Below are the outward shift of the neighbours, defect formation energy and maximum shift of a host atom for 12 point defects in crystals that contain fluorine. All values come from PBEsol calculations that I ran in VASP.

| crystal | crystal structure | defect | mean outward shift of neighbours (Å) | defect formation energy (eV) | max. shift of a host atom (Å) |
|---|---|---|---|---|---|
| Cd2NF | R-3m | F vacancy, cell of 27 atoms | 0.025 | 3.989 | 0.139 |
| Cs2NaBiF6 | P4/mmm | Cs vacancy, cell of 29 atoms | 0.038 | 5.495 | 0.261 |
| Y3Si2F | P-4m2 | Si vacancy, cell of 23 atoms | -0.117 | 0.879 | 0.838 |
| Mg3FeF8 | Cmmm | F vacancy (site 1 of 3), cell of 23 atoms | -0.032 | 5.867 | 0.190 |
| CsTiF3 | cubic perovskite | Ti vacancy, cell of 39 atoms | 0.217 | -1.703 | 0.217 |
| CaF2 | I4/mmm | F vacancy, +1.5% biaxial strain in the (001) plane, cell of 23 atoms | 0.021 | 0.671 | 0.031 |
| PbF2 | Pnma | F vacancy (4-fold site), cell of 23 atoms | -0.058 | 1.373 | 0.148 |
| CsKNiF6 | F-43m | F vacancy, cell of 35 atoms | -0.027 | 2.036 | 0.984 |
| NaBiF6 | Fm-3m | Na vacancy, cell of 31 atoms | 0.011 | 7.540 | 0.011 |
| Mg3CdF8 | P2/m | Mg vacancy (site 2 of 2), cell of 23 atoms | 0.213 | 12.937 | 0.355 |
| RhF3 | R-3c | F vacancy, cell of 31 atoms | -0.086 | 1.973 | 0.126 |
| Cs2ClF | R-3m | Cs vacancy, −1.2% biaxial strain in the (0001) plane, cell of 27 atoms | 0.269 | 4.972 | 0.352 |

Knowing the defect formation energy of a crystal in this set tells me little about its outward shift of the neighbours. Of all entries, the Cs vacancy in Cs2ClF shows the largest outward shift of the neighbours (0.269 Å), while the Si vacancy in Y3Si2F shows the smallest outward shift of the neighbours (-0.117 Å). Taking only the 4 crystals that contain caesium, I get a mean outward shift of the neighbours of 0.124 Å, compared with -0.003 Å for all other entries.